## Calculated electron affinity and minimum direct gap of films that contain sodium

This table gives electron affinity and minimum direct gap for 11 films that contain sodium. The values are not measured. They were calculated with SCAN, using VASP 6.6.1. The structures used here are not relaxed with the same method. They were relaxed earlier with PBEsol.

| crystal | crystal structure | film | electron affinity (eV) | minimum direct gap (eV) |
|---|---|---|---|---|
| NaLiSb2Se4(010) | Cm | 8.6 Å | 4.581 | 0.45 |
| NaSbTeSe(11-20) | R3m | 10.6 Å | 3.770 | 0.98 |
| NaBS2(110) | P2_1/c | 8.5 Å | 2.930 | 2.41 |
| Na2ZnGeO4(110) | C222_1 | 10.9 Å | 2.583 | 3.18 |
| Na2Zn2S3(010) | P2_1/c | 7.1 Å | 2.109 | 2.94 |
| Na2SO4(001) | Fddd | 15.4 Å | 1.831 | 5.58 |
| Na4H2ICl(11-20) | – | 7 Å, I at the surface | 1.664 | 4.01 |
| NaCl(001) | rock salt | 11.2 Å | 1.165 | 5.91 |
| Na2HCl(11-20) | – | 7 Å, Cl at the surface | 1.135 | 3.94 |
| RbNaLi2O2(100) | Pmn2_1 | 3.4 Å | 1.065 | 1.90 |
| NaF(001) | rock salt | 6.9 Å | 0.715 | 6.50 |

NaF(001) has the largest minimum direct gap, 6.50 eV. NaLiSb2Se4(010) has the smallest, 0.45 eV. The table shows a tendency for the minimum direct gap to decrease as the electron affinity increases. Some crystals do not fit this tendency. The tendency does not hold for Na2SO4(001) and RbNaLi2O2(100). For Na2SO4(001), the electron affinity is 1.831 eV and the minimum direct gap is 5.58 eV. For RbNaLi2O2(100), they are 1.065 eV and 1.90 eV. So Na2SO4(001) has the larger electron affinity but the larger minimum direct gap.